Each row is one of 9 films with (100) faces. The columns give the ionisation energy and band gap. These were calculated in VASP with LDA. All structures had been relaxed with HSE06 first. That is a different method from the one used here.

```
crystal         crystal structure    film  ionisation energy (eV)  band gap (eV)
Al2AsP(100)                Pmn2_1   7.9 Å                     5.8           1.76
AlCu2BS4(100)                 I-4  10.1 Å                     5.8           0.89
SrS3(100)                    Aea2  16.9 Å                     4.6           0.99
Zn3Hg2Se5(100)               Imm2   4.1 Å                     5.8           1.69
Cu2SiS3(100)               Cmc2_1   5.4 Å                     5.4           1.54
K2S3(100)                  Cmc2_1  14.3 Å                     4.8           1.28
Zn2GaNO2(100)              Cmc2_1   9.6 Å                     5.9           1.44
HfO2(100)                  P2_1/c  10.0 Å                     7.6           3.59
TeO2(100)                P4_12_12  12.1 Å                     6.0           2.94
```

The ionisation energy and the band gap tend to rise together. A higher ionisation energy mostly goes with a larger band gap. The tendency does not hold for AlCu2BS4(100) and Cu2SiS3(100). The ionisation energy of AlCu2BS4(100) is higher (5.8 eV, against 5.4 eV for Cu2SiS3(100)). Its band gap is smaller (0.89 eV, against 1.54 eV). The ionisation energy of Zn2GaNO2(100) is 5.9 eV, that of TeO2(100) is 6.0 eV. These are almost equal. The band gap, however, is 1.44 eV for Zn2GaNO2(100) and 2.94 eV for TeO2(100). The largest value of the band gap is 3.59 eV, for HfO2(100). The smallest is 0.89 eV, for AlCu2BS4(100).